The surface energy and mean nearest-neighbour distance of films that contain ruthenium

The table below lists the surface energy and mean nearest-neighbour distance of 11 films that contain ruthenium. All values were calculated with PET-OMat-S using UPET.

| crystal | crystal structure | film | surface energy (J/m²) | mean nearest-neighbour distance (Å) |
|---|---|---|---|---|
| RuMoP(10-10) | P-62m | 21.0 Å | 2.5 | 2.350 |
| Nb8Ru(101) | I4/mmm | 6.1 Å | 2.4 | 2.638 |
| CoRu3Mo3(11-20) | R3m | 4.0 Å | 2.4 | 2.450 |
| Co5Ru(100) | C2/m | 12.2 Å | 2.2 | 2.485 |
| Nb2PtRu(110) | P4/mmm | 8.1 Å | 2.2 | 2.692 |
| VRuSi(110) | half-Heusler | 8.0 Å | 1.8 | 2.414 |
| RuSi(110) | CsCl type | 4.2 Å | 1.8 | 2.481 |
| Al3NiRu(110) | I4mm | 4.3 Å | 1.7 | 2.491 |
| Al3Ru2(001) | I4/mmm | 21.4 Å | 1.2 | 2.550 |
| PdRuSi4(11-20) | R-3m | 6.0 Å | 1.1 | 2.421 |
| NiPd2RuGe2(001) | P-4m2 | 13.0 Å | 1.1 | 2.495 |

For these crystals, knowledge of the surface energy gives no clear indication of the mean nearest-neighbour distance.